Crystals of three elements: elastic constant C44, volume per atom, elastic constant C12 and Young's modulus

The table lists the elastic constant C44, volume per atom, elastic constant C12 and Young's modulus of 7 crystals of three elements, calculated with PBE+D3 in SIESTA 5.4.2.

```json
[
  {"crystal": "MgHgI4", "structure": "P-4m2", "C44 (GPa)": 6.41, "volume per atom (Å³)": 41.468, "C12 (GPa)": 3, "Young's modulus (GPa)": 13.25},
  {"crystal": "LiGaTe2", "structure": "I-42d", "C44 (GPa)": 22.59, "volume per atom (Å³)": 29.975, "C12 (GPa)": 25, "Young's modulus (GPa)": 40.84},
  {"crystal": "CsKF2", "structure": "P4/mmm", "C44 (GPa)": 8.15, "volume per atom (Å³)": 24.167, "C12 (GPa)": 26, "Young's modulus (GPa)": 32.73},
  {"crystal": "Ga2CdS4", "structure": "I-4", "C44 (GPa)": 33.54, "volume per atom (Å³)": 22.710, "C12 (GPa)": 31, "Young's modulus (GPa)": 56.18},
  {"crystal": "CdHgS2", "structure": "P-4m2", "C44 (GPa)": 21.33, "volume per atom (Å³)": 25.056, "C12 (GPa)": 49, "Young's modulus (GPa)": 39.86},
  {"crystal": "LiBiO3", "structure": "R-3c", "C44 (GPa)": 66.26, "volume per atom (Å³)": 12.582, "C12 (GPa)": 71, "Young's modulus (GPa)": 137.06},
  {"crystal": "Zn3CdO4", "structure": "P3m1", "C44 (GPa)": 24.97, "volume per atom (Å³)": 13.237, "C12 (GPa)": 87, "Young's modulus (GPa)": 81.39}
]
```

The largest volume per atom is found for MgHgI4, the smallest volume per atom for LiBiO3. Crystals with a higher elastic constant C12 tend to have a smaller volume per atom. For CdHgS2 and CsKF2 the trend does not hold: CdHgS2 has the higher elastic constant C12 (49 GPa, 26 GPa for CsKF2), and its volume per atom of 25.056 Å³ is larger than the 24.167 Å³ of CsKF2.